Here we turn to 14 crystals of 5 elements. Their volume per atom and density, as calculated with PET-OMAD-S in UPET 0.3.1, are listed in the table that follows.

```
crystal               volume per atom (Å³)  density (g/cm³)
Na2HgSnSe3S (Cm)                     26.71            4.929
TiNbAl2W2C2 (P3m1)                   13.41            9.075
InSb2AsTe4Se2 (Imm2)                 27.40            6.675
YSc3Al3In2N9 (P31m)                  10.83            5.628
MgTiAlInN4 (P3m1)                    12.01            4.666
Sc2In2GeSnSe8 (C222)                 24.24            5.591
Ga2CuPSeS (C222_1)                   19.89            4.800
Ta2Nb2TeC2S (Pmm2)                   14.60           10.395
BaZrSnPbO6 (F-43m)                   14.06            7.685
BaMgWMoO8 (I-4)                      13.68            5.760
Li2In4Bi2Se3S (C2)                   28.79            5.576
CdCuAgGeTe4 (I-4)                    29.69            6.061
CdCu2SnTeSe3 (Cm)                    25.29            5.933
AlGaIn2Sn8P4 (P-6m2)                 23.49            6.185
```

Comparing the density with the volume per atom, we find no clear pattern connecting the two for these crystals. The relation we use throughout is that density equals mean atomic mass divided by volume per atom. With the mass in u and the volume in Å³, the factor 1.6605 converts this to g/cm³. A similar density does not guarantee a similar volume per atom. For YSc3Al3In2N9 and Sc2In2GeSnSe8 the density is 5.628 g/cm³ and 5.591 g/cm³, but the volume per atom is 10.83 Å³ and 24.24 Å³.